The table below lists the density, volume per atom and density of states near the Fermi level of 9 crystals of space group I4/mmm, calculated with BLYP in VASP 6.6.1.

| crystal | density (g/cm³) | volume per atom (Å³) | DOS within 0.2 eV of the Fermi level (states/eV per atom) |
|---|---|---|---|
| Nb2Ru | 9.049 | 17.547 | 1.04 |
| Ta2Ru | 14.732 | 17.395 | 0.95 |
| Al3Ni | 3.916 | 14.802 | 0.50 |
| Sr2Ti2Sb2OF2 | 5.000 | 20.980 | 0.46 |
| Sr2Ti2P2OF2 | 3.952 | 18.063 | 0.45 |
| Sr2Ti2As2OF2 | 4.644 | 18.863 | 0.45 |
| Al3Cu | 3.766 | 15.929 | 0.34 |
| HfAl3 | 5.994 | 17.967 | 0.33 |
| TaAl3 | 6.607 | 16.455 | 0.16 |

At the top of the volume per atom range sits Sr2Ti2Sb2OF2 with 20.980 Å³. At the bottom is Al3Ni with 14.802 Å³. Density and volume per atom do not appear to be related in any clear way here. Dividing the mean atomic mass (in u) by the volume per atom (in Å³) and multiplying by 1.6605 yields the density in g/cm³.